Computed formation energy, volume per atom and density of crystals of three elements

Here are 8 crystals of three elements with their formation energy, volume per atom and density, calculated with PBE+D3(BJ) using GPAW. As for the mean atomic mass, that is taken from the formula rather than calculated.

| crystal | mean atomic mass (u) | formation energy (eV/atom) | volume per atom (Å³) | density (g/cm³) |
|---|---|---|---|---|
| TaSbC2 (P6_3mc) | 82 | 0.68 | 17.603 | 7.705 |
| NbW3S8 (P-6m2) | 75 | -1.01 | 17.649 | 7.064 |
| TaWS4 (C2/m) | 82 | -1.07 | 18.082 | 7.546 |
| WMoSe4 (Pmmn) | 99 | -0.62 | 19.749 | 8.347 |
| GaAuTe2 (P4/nmm) | 130 | -0.17 | 23.771 | 9.114 |
| In2SeS (P3m1) | 85 | -0.54 | 27.640 | 5.117 |
| LiAlI4 (P-4m2) | 90 | -0.89 | 33.248 | 4.508 |
| Zr2I3Br3 (Pm) | 100 | -1.46 | 33.738 | 4.940 |

The largest volume per atom belongs to Zr2I3Br3 (33.738 Å³), while TaSbC2 has the smallest (17.603 Å³). On the whole, the volume per atom rises with the mean atomic mass in this table. Against this, WMoSe4 has a higher mean atomic mass than In2SeS (99 u against 85 u), while its volume per atom is smaller: 19.749 Å³ against 27.640 Å³. The same goes for GaAuTe2 compared with LiAlI4. Its mean atomic mass is higher, 130 u versus 90 u, but its volume per atom, at 23.771 Å³, is smaller than the 33.248 Å³ of LiAlI4. Although WMoSe4 and Zr2I3Br3 are nearly matched in mean atomic mass (99 u and 100 u), their volume per atom is quite different, 19.749 Å³ for WMoSe4 and 33.738 Å³ for Zr2I3Br3. The 3 crystals that contain tungsten have a mean volume per atom of 18.493 Å³, and the others one of 27.200 Å³.